Below are 14 crystals of three elements. For each one the effective electron mass and effective hole mass were calculated with PBE, using the unnamed plane-wave code.

```
crystal	electron mass (mₑ)	hole mass (mₑ)
Al3In2As5 (C2)	0.06	0.16
ZnCdTe2 (P3m1)	0.06	0.18
Zn2CdSe3 (P3m1)	0.08	0.25
Ga5AsP4 (R3m)	0.08	0.18
AlIn3P4 (Amm2)	0.08	0.18
GaAlN2 (P3m1)	0.23	0.66
Al2GaN3 (Cm)	0.26	0.65
Si3PbO8 (Cmmm)	0.29	1.53
Mg3CdO4 (Pm)	0.30	1.24
Si2SnC3 (Cm)	0.32	0.45
Sc3GaN4 (R-3m)	0.35	0.68
MgGeP2 (Pna2_1)	0.45	0.34
HfSi5N8 (Pm)	0.92	1.19
LuTaO4 (P1)	1.99	2.95
```

LuTaO4 has the largest effective hole mass in the table, 2.95 mₑ. The smallest effective hole mass belongs to Al3In2As5, with 0.16 mₑ. Sort the crystals by effective hole mass. The effective electron mass then mostly grows as well. So a larger effective hole mass tends to mean a larger effective electron mass.

The trend has exceptions. One is Si3PbO8. Its effective hole mass is 1.53 mₑ, above the 0.34 mₑ of MgGeP2. But its effective electron mass, 0.29 mₑ, is smaller than the 0.45 mₑ of MgGeP2. On average, the effective hole mass is 1.91 mₑ for the crystals that contain oxygen, of which there are 3. It is 0.45 mₑ for the rest.